**Calculated maximum zone-centre phonon frequency without LO shift and formation energy of crystals that contain lithium**

For 13 crystals that contain lithium, maximum zone-centre phonon frequency without LO shift and formation energy were computed at the PBE level using the unnamed code and are summarized in the table.

| crystal | max. phonon at Γ, no LO shift (cm⁻¹) | formation energy (eV/atom) |
|---|---|---|
| Li3InB (Pm-3m) | 605.0 | 0.331 |
| LiZrNbAg (Pmm2) | 432.4 | 0.188 |
| Li2MgSn (P4/mmm) | 341.9 | -0.284 |
| LiGaTe2 (R3m) | 359.1 | -0.546 |
| Li2TaNbS6 (R3) | 441.6 | -0.961 |
| NaLiO (I4/mmm) | 561.0 | -1.342 |
| Li2S (antifluorite) | 372.1 | -1.361 |
| LiV2HO6 (R3) | 1208.8 | -1.893 |
| LiAgF2 (I-42d) | 455.4 | -1.920 |
| Li2BiAsF12 (P-1) | 653.9 | -2.268 |
| LiLaTi2O6 (P4/mmm) | 771.2 | -2.998 |
| CaLiF3 (cubic perovskite) | 535.3 | -3.349 |
| BaLiF3 (cubic perovskite) | 347.6 | -3.490 |

No clear relation between maximum zone-centre phonon frequency without LO shift and formation energy is apparent in this set. Crystals that contain fluorine (4 in total) show a mean formation energy of -2.757 eV/atom, compared with -0.985 eV/atom for the others. The formation energy of Li3InB, 0.331 eV/atom, is the maximum of the set. The minimum, -3.490 eV/atom, belongs to BaLiF3. Li2MgSn and BaLiF3 have nearly equal maximum zone-centre phonon frequency without LO shift (341.9 cm⁻¹ and 347.6 cm⁻¹) but clearly different formation energy (-0.284 eV/atom and -3.490 eV/atom).